# Summary of density of states near the Fermi level and defect formation energy across point defects in crystals that contain nickel

For 15 point defects in crystals that contain nickel, the table lists density of states near the Fermi level and defect formation energy. These are calculated values, obtained with PBE in VASP.

<table>
<tr><th>crystal</th><th>crystal structure</th><th>defect</th><th>DOS within 0.4 eV of the Fermi level (states/eV per atom)</th><th>defect formation energy (eV)</th></tr>
<tr><td>Ni</td><td>R-3m</td><td>Ni vacancy, +1.6% biaxial strain in the (111) plane, cell of 26 atoms</td><td>1.58</td><td>1.6</td></tr>
<tr><td>CoNiSi</td><td>half-Heusler</td><td>Si-on-Co antisite, cell of 24 atoms</td><td>1.15</td><td>-1.4</td></tr>
<tr><td>TiNi</td><td>P2_1/m</td><td>Ti vacancy, −1.5% biaxial strain in the (010) plane, cell of 23 atoms</td><td>1.01</td><td>2.7</td></tr>
<tr><td>MgNi3C</td><td>Pm-3m</td><td>C vacancy, cell of 34 atoms</td><td>0.67</td><td>-0.2</td></tr>
<tr><td>ZrNiRuSi2</td><td>I-4m2</td><td>Si vacancy, cell of 24 atoms</td><td>0.61</td><td>2.9</td></tr>
<tr><td>Al4Ni3</td><td>C2/m</td><td>Ni-on-Al antisite (site 2 of 2), cell of 35 atoms</td><td>0.55</td><td>2.4</td></tr>
<tr><td>Al6CoNi3Ru2</td><td>Cmmm</td><td>C interstitial, cell of 37 atoms</td><td>0.43</td><td>2.6</td></tr>
<tr><td>NiPtSiGe</td><td>P2_1/m</td><td>Pt vacancy, cell of 31 atoms</td><td>0.37</td><td>2.0</td></tr>
<tr><td>Al4CoNiRu2</td><td>R-3m</td><td>Al-on-Co antisite, cell of 32 atoms</td><td>0.33</td><td>1.6</td></tr>
<tr><td>Ti2CoNiSi8</td><td>Cmmm</td><td>Si interstitial, cell of 25 atoms</td><td>0.33</td><td>0.0</td></tr>
<tr><td>In3Ni2</td><td>P-3m1</td><td>B interstitial, cell of 31 atoms</td><td>0.33</td><td>2.5</td></tr>
<tr><td>NiPtSi2</td><td>Pmn2_1</td><td>Pt vacancy, cell of 31 atoms</td><td>0.29</td><td>2.1</td></tr>
<tr><td>Co2NiSi6</td><td>Immm</td><td>Co-on-Ni antisite, cell of 36 atoms</td><td>0.28</td><td>-0.1</td></tr>
<tr><td>CoNiSi4</td><td>R-3m</td><td>Co vacancy, cell of 23 atoms</td><td>0.27</td><td>2.9</td></tr>
<tr><td>Co3NiSi8</td><td>I4/mmm</td><td>O interstitial, cell of 25 atoms</td><td>0.24</td><td>-0.6</td></tr>
</table>

The density of states near the Fermi level is highest for the Ni vacancy in Ni, at 1.58 states/eV per atom, and lowest for the O interstitial in Co3NiSi8, at 0.24 states/eV per atom. The defect formation energy does not follow the density of states near the Fermi level in any clear way in this set.